The table below holds the mean nearest-neighbour distance, density and band gap for 9 crystals of space group P6_3/m. All values are computed with LDA in SIESTA.

```
crystal  mean nearest-neighbour distance (Å)  density (g/cm³)  band gap (eV)
Ba3FeN3                                 2.17             5.81            0.0
FePb3N3                                 2.10             9.54            0.0
Sr3FeN3                                 2.10             4.82            0.0
SiN2O7                                  1.41             2.95            0.0
Ca3FeN3                                 2.03             3.49            0.0
Ge3N4                                   1.83             5.27            2.2
SiAs2O7                                 1.71             3.89            3.0
Si3N4                                   1.73             3.23            4.1
SiP2O7                                  1.55             3.01            6.3
```

The mean nearest-neighbour distance ranges from 1.41 Å for SiN2O7 up to 2.17 Å for Ba3FeN3. On the whole, a larger mean nearest-neighbour distance goes with a higher density in this table. Against this tendency, the density of Ba3FeN3 (5.81 g/cm³) is lower than that of FePb3N3 (9.54 g/cm³), although Ba3FeN3 has a larger mean nearest-neighbour distance (2.17 Å against 2.10 Å). The mean nearest-neighbour distance rises at each step along SiN2O7 1.41 Å, SiP2O7 1.55 Å, SiAs2O7 1.71 Å, where one element moves down its group.